### A survey of band gaps in crystals that contain yttrium

For 15 crystals that contain yttrium, the band gaps were calculated with vdW-DF-cx, using SIESTA. The results are collected in the table that follows. The atomic positions and cell shapes come from a prior relaxation at the PBEsol level. The mean atomic mass is included for reference. It depends only on the formula and not on any calculation.

| crystal | structure | band gap (eV) | mean atomic mass (u) |
|---|---|---|---|
| YAlO3 | R-3 | 4.81 | 33 |
| Y2Mn2O7 | Fd-3m | 1.08 | 36 |
| YNi2Pt3 | Cmmm | 0.00 | 132 |
| YScAlN3 | P3m1 | 0.26 | 34 |
| Y2Si2O7 | C2/m | 4.94 | 31 |
| Y2Ge2O7 | C2/m | 4.07 | 40 |
| YAg | CsCl type | 0.00 | 98 |
| Y2Sc2AlN5 | Cm | 0.39 | 36 |
| LaY3O6 | R3 | 4.25 | 50 |
| Y2Pt2BiSb | R3m | 0.00 | 150 |
| YRu3B2 | P6/mmm | 0.00 | 69 |
| Y2AlIn2N5 | R-3m | 1.36 | 50 |
| LaYRu6B4 | P6/mmm | 0.00 | 73 |
| YNiPt4 | Cmmm | 0.00 | 155 |
| YSc4N5 | R-3m | 0.00 | 34 |

A mean band gap of 3.83 eV is found for the 5 entries that contain oxygen, compared with 0.20 eV for the rest. Crystals with a higher mean atomic mass tend, on the whole, to have a smaller band gap. One departure from the rule concerns LaY3O6 and YScAlN3. Although LaY3O6 has the higher mean atomic mass (50 u, compared with 34 u), its band gap of 4.25 eV is larger than the 0.26 eV of YScAlN3.